**Table of outward shift of the neighbours, maximum atomic spin moment and maximum shift of a host atom for gallium vacancies**

This data set holds 6 gallium vacancies with their outward shift of the neighbours, maximum atomic spin moment and maximum shift of a host atom, all calculated with PBEsol using VASP.

| crystal | crystal structure | defect | mean outward shift of neighbours (Å) | max. spin moment of an atom (μB) | max. shift of a host atom (Å) |
|---|---|---|---|---|---|
| Ga2O3 | Ia-3 | Ga vacancy (site 2 of 2), cell of 39 atoms | 0.2 | 0.25 | 0.209 |
| Ga3InO6 | R3 | Ga vacancy (site 2 of 3), cell of 39 atoms | 0.2 | 0.32 | 0.206 |
| MgScGaO4 | Imma | Ga vacancy, cell of 27 atoms | 0.3 | 0.39 | 0.327 |
| AlGa2N3 | I-4m2 | Ga vacancy, cell of 29 atoms | 0.2 | 0.43 | 0.183 |
| Ga2InN3 | I-4m2 | Ga vacancy, +2% biaxial strain in the (001) plane, cell of 29 atoms | 0.3 | 0.45 | 0.340 |
| AlGa3In2N6 | Cm | Ga vacancy (site 3 of 3), cell of 23 atoms | 0.2 | 0.49 | 0.246 |

In most pairs of crystals, the one with the larger outward shift of the neighbours also had the larger maximum shift of a host atom.